We used MACE with MACE-MPA-0 to calculate the defect formation energy and maximum shift of a host atom of 7 oxygen interstitials. The table shows what came out.

| crystal | crystal structure | defect | defect formation energy (eV) | max. shift of a host atom (Å) |
|---|---|---|---|---|
| Ge9Sn | R3m | O interstitial, cell of 31 atoms | -1.6 | 0.48 |
| BaTiO3 | Amm2 | O interstitial, cell of 31 atoms | 1.4 | 0.72 |
| ZnSiN2 | R3m | O interstitial, cell of 29 atoms | -0.8 | 0.50 |
| GaN | wurtzite | O interstitial, cell of 37 atoms | 1.4 | 0.55 |
| BeO | wurtzite | O interstitial, cell of 37 atoms | 9.3 | 0.67 |
| ZrAs | rock salt | O interstitial, cell of 33 atoms | -2.3 | 0.39 |
| MgS | wurtzite | O interstitial, +1.6% biaxial strain in the (0001) plane, cell of 37 atoms | -0.7 | 0.60 |

In general, the maximum shift of a host atom and the defect formation energy go up together, although not in every case. One case that goes against this is the O interstitial in BaTiO3 compared with the O interstitial in BeO. With a maximum shift of a host atom of 0.72 Å against 0.67 Å, the O interstitial in BaTiO3 has the larger maximum shift of a host atom, but its defect formation energy of 1.4 eV is lower than the 9.3 eV of the O interstitial in BeO. The maximum shift of a host atom ranges from 0.39 Å for the O interstitial in ZrAs up to 0.72 Å for the O interstitial in BaTiO3. For these neutral defects, the energies assume that atoms are exchanged with the pure elements.